### Calculated defect formation energy and maximum shift of a host atom for point defects in crystals that contain silicon

Below you find the defect formation energy and maximum shift of a host atom for 17 point defects in crystals that contain silicon. The numbers are calculated values. We used MACE-MPA-0 in MACE.

```
crystal,crystal structure,defect,defect formation energy (eV),max. shift of a host atom (Å)
VCoSi,half-Heusler,"V-on-Si antisite, cell of 24 atoms",3.099,0.024
Ta3Si4Ge2,C2,"Ge-on-Si antisite (next to 2 Ge, 7 Si and 5 Ta), cell of 27 atoms",0.439,0.038
Ti3V2Si3,P6_3/mcm,"V vacancy, cell of 31 atoms",2.645,0.039
CoIrSiGe,P2_1,"Ir-on-Co antisite, cell of 32 atoms",0.153,0.114
Ni6Pt2Si3Ge,Pm,"Ni vacancy (site 1 of 6), cell of 23 atoms",0.837,0.118
Ti3TaSi4,Pmmm,"Si vacancy (site 2 of 2), cell of 31 atoms",1.864,0.155
Zr2HfSiO8,Cmm2,"Zr vacancy (site 2 of 2), cell of 23 atoms",13.989,0.218
Si5CN8,I-4,"Si-on-C antisite, cell of 56 atoms",-5.238,0.218
Si3Ge3N8,P-6,"Si-on-N antisite (next to 2 Ge and 1 Si), cell of 28 atoms",5.097,0.223
ZnSiO3,R-3,"Si-on-Zn antisite, cell of 40 atoms",1.593,0.228
HfTiSi4,C2/m,"O interstitial, cell of 37 atoms",-1.357,0.235
ZnSiN2,R3m,"N vacancy (next to 1 Si), cell of 27 atoms",1.269,0.285
Si3Ge,Pm,"Si vacancy (site 9 of 9), cell of 23 atoms",2.502,0.332
HfSiO4,Cmmm,"O vacancy (next to 2 Si), cell of 23 atoms",5.683,0.350
LaMnSi,P4/nmm,"La-on-Mn antisite, cell of 24 atoms",2.432,0.434
MoSiC2,P6_3mc,"C interstitial, cell of 33 atoms",2.276,0.525
ScInSi2O7,C2,"Si interstitial, cell of 34 atoms",3.298,0.679
```

The Si interstitial in ScInSi2O7 has the largest maximum shift of a host atom in the table, at 0.679 Å. The V-on-Si antisite in VCoSi has the smallest maximum shift of a host atom, at 0.024 Å. There is no clear link between the defect formation energy and the maximum shift of a host atom here. The mean maximum shift of a host atom is 0.369 Å for the 4 crystals that contain oxygen. It is 0.211 Å for all the others. All defects here are neutral, and their energies refer to atoms exchanged with the pure elements.